For this screening we calculated the minimum direct gap, surface energy and ionisation energy of 7 films with (001) faces using PBE as implemented in Quantum ESPRESSO 7.5, and the results are collected in the table.

| crystal | crystal structure | film | minimum direct gap (eV) | surface energy (J/m²) | ionisation energy (eV) |
|---|---|---|---|---|---|
| Li2HIO(001) | Pnma | 6.6 Å | 3.9 | 0.2 | 6.00 |
| HfO2(001) | I4_1/amd | 7.9 Å | 3.9 | 1.2 | 5.92 |
| Sr2ZrHfO6(001) | P2_1/c | 8.8 Å | 3.6 | 1.2 | 5.73 |
| TlBr(001) | rock salt | 13.5 Å | 2.7 | 0.1 | 5.44 |
| SrO(001) | rock salt | 15.6 Å | 2.5 | 0.5 | 3.59 |
| Rb5H4Cl(001) | I4/mmm | 9.3 Å | 2.6 | 0.1 | 3.54 |
| KNa2AuO2(001) | Pnnm | 5.9 Å | 1.0 | 0.6 | 3.21 |

Sorting the table by minimum direct gap shows that the ionisation energy mostly increases along with it, in the sense that a larger minimum direct gap tends to go with a higher ionisation energy. Not every crystal fits, though. Rb5H4Cl(001) has a minimum direct gap of 2.6 eV against 2.5 eV for SrO(001), but its ionisation energy, at 3.54 eV, is lower than the 3.59 eV of SrO(001).